## Table of density, lattice parameter b and lattice parameter a for crystals of space group Imm2 that contain nitrogen

Calculations with SCAN, performed in VASP 6.6.1, provide the density, lattice parameter b and lattice parameter a of 7 crystals of space group Imm2 that contain nitrogen, which are shown in the table.

| crystal | density (g/cm³) | b (Å) | a (Å) |
|---|---|---|---|
| WMoN2 | 12.70 | 5.7247 | 2.8471 |
| TaMoN2 | 12.21 | 5.6971 | 2.9113 |
| TaNbN2 | 11.54 | 5.7750 | 2.9463 |
| TaCrN2 | 11.47 | 5.4471 | 2.8688 |
| YGa3InN5 | 7.20 | 4.5902 | 3.1082 |
| YAl3InN5 | 5.65 | 4.4812 | 3.0127 |
| YSc3InN5 | 5.52 | 4.6222 | 3.2641 |

The lattice parameter a and the density tend to move in opposite directions: most crystals with a larger lattice parameter a have a lower density. Not every pair follows this rule. With 2.9113 Å against 2.8688 Å, TaMoN2 has a larger lattice parameter a than TaCrN2, but its density is higher: 12.21 g/cm³ compared with 11.47 g/cm³. The lattice parameter a ranges from 2.8471 Å for WMoN2 to 3.2641 Å for YSc3InN5. The mean lattice parameter a is 3.1283 Å among the 3 crystals that contain indium and 2.8934 Å among those that do not.